The following 17 vanadium-doped crystals were calculated with PBE in VASP. The table gives their change in volume per atom and distance to the site's neighbours.

```
crystal     crystal structure                                                               defect  change in volume (%)  mean distance to neighbours (Å)
WTeO6                     R-3    V-doped, +1% biaxial strain in the (0001) plane, cell of 32 atoms                 0.500                           1.8976
Sr2TiPbO6                P4mm                                            V-doped, cell of 40 atoms                 0.091                           1.6681
Ti2Pt2SiGe                R3m  V-doped, −0.8% biaxial strain in the (0001) plane, cell of 24 atoms                -0.233                           2.7972
HfTiN2                   Cmmm                                            V-doped, cell of 24 atoms                -0.295                           2.2042
TiN                 rock salt                                            V-doped, cell of 32 atoms                -0.551                           2.1180
NbO2                   I4_1/a                                            V-doped, cell of 24 atoms                -0.607                           2.0645
SrTiO3       cubic perovskite                                            V-doped, cell of 40 atoms                -0.685                           1.9319
Li2ZrTeO6                  R3                                            V-doped, cell of 40 atoms                -0.701                           1.9173
TaNb3                   Fm-3m                                            V-doped, cell of 32 atoms                -0.764                           2.8119
TiCoNiSi3                 R3m    V-doped, −1% biaxial strain in the (0001) plane, cell of 24 atoms                -0.769                           2.5729
ReO3                ReO3 type                                            V-doped, cell of 32 atoms                -0.932                           1.9009
MoP2                 P6_3/mmc                                            V-doped, cell of 24 atoms                -1.062                           2.3705
Nb2N                CdI2 type                                            V-doped, cell of 27 atoms                -1.100                           2.0754
HfTiH4                   R-3m                                            V-doped, cell of 24 atoms                -1.492                           1.9027
TiH2                 fluorite                                            V-doped, cell of 24 atoms                -1.786                           1.8527
ZrTi2H3                  Ama2                                            V-doped, cell of 24 atoms                -2.932                           1.8181
Li6Hf2O7                 C2/c                                            V-doped, cell of 30 atoms                -3.686                           1.9920
```

Knowing the change in volume per atom of a crystal here says little about its distance to the site's neighbours. Crystals that contain oxygen, 7 in total, average 1.9103 Å in distance to the site's neighbours, compared with 2.2524 Å for the remaining ones.